**Gap between filled and empty levels and maximum atomic spin moment of point defects in crystals that contain oxygen, calculated values**

Using the unnamed code at the PBE0 level, I obtained the gap between filled and empty levels and maximum atomic spin moment of 10 point defects in crystals that contain oxygen, as listed below. Before these calculations, I relaxed the crystal structures with PBE.

| crystal | crystal structure | defect | gap between filled and empty levels (eV) | max. spin moment of an atom (μB) |
|---|---|---|---|---|
| MgZnW2O8 | P2 | W vacancy (site 2 of 2), cell of 23 atoms | 0.000 | 1.246 |
| SiO2 | P3_121 | 4.17% Al | 1.231 | 0.210 |
| Li2MgMn3O8 | R-3m | Mg-on-Mn antisite, cell of 56 atoms | 1.377 | 2.686 |
| Al3InO6 | R3 | Al vacancy (site 1 of 3), cell of 39 atoms | 1.422 | 0.535 |
| YScSi2O7 | C2 | Ga-doped, cell of 33 atoms | 1.675 | 0.624 |
| TiO2 | P3_121 | Ti vacancy, cell of 26 atoms | 1.756 | 0.363 |
| MnO2 | P4_2nm | H-doped, cell of 36 atoms | 1.976 | 3.104 |
| ScPO4 | I-4 | Pb-doped, cell of 24 atoms | 2.116 | 0.134 |
| YTaO4 | P2/c | 3.12% N | 3.331 | 0.598 |
| Zr3HfO8 | Pmm2 | V-doped, cell of 24 atoms | 3.639 | 0.770 |

Among these crystals, the gap between filled and empty levels of V-doped Zr3HfO8 is largest, at 3.639 eV, while that of the W vacancy in MgZnW2O8 is smallest, at 0.000 eV. Knowing the maximum atomic spin moment of a crystal in this table tells me little about its gap between filled and empty levels.